## Point defects in crystals that contain chromium: substitution energy and maximum atomic spin moment

The table below holds 9 point defects in crystals that contain chromium. Its columns give the substitution energy and maximum atomic spin moment. The values come from calculations with r2SCAN in GPAW.

| crystal | crystal structure | defect | substitution energy (eV) | max. spin moment of an atom (μB) |
|---|---|---|---|---|
| TiCrB4 | P6/mmm | Mg-doped, cell of 24 atoms | 3.115 | 2.095 |
| CaCrF4 | I4/mcm | Cl-doped, cell of 24 atoms | 2.838 | 3.497 |
| Cr2CdS4 | spinel | Sb-doped, cell of 28 atoms | 2.788 | 2.947 |
| NaCrSe2 | R-3m | Cd-doped, cell of 28 atoms | 1.937 | 3.026 |
| CrO2 | P4_2/mnm | Sb-doped, cell of 24 atoms | 1.188 | 2.271 |
| Cr2S3 | R-3 | Br-doped, cell of 30 atoms | 0.465 | 3.169 |
| CrSi2 | P6_222 | Re-doped, cell of 27 atoms | 0.454 | 0.543 |
| Cr2CdSe4 | spinel | Ti-doped, cell of 28 atoms | -0.976 | 2.956 |
| CrAgSe2 | R3m | Rb-doped, cell of 28 atoms | -1.220 | 2.965 |

The largest maximum atomic spin moment in the table is that of Cl-doped CaCrF4. The smallest is that of Re-doped CrSi2. There is no clear tendency linking the maximum atomic spin moment to the substitution energy here. The maximum atomic spin moment of Sb-doped Cr2CdS4 is 2.947 μB, and that of Ti-doped Cr2CdSe4 is 2.956 μB. These are close. The substitution energy is not: 2.788 eV for Sb-doped Cr2CdS4, -0.976 eV for Ti-doped Cr2CdSe4. Each defect is neutral. The reference for its energy is exchange of atoms with the pure elements.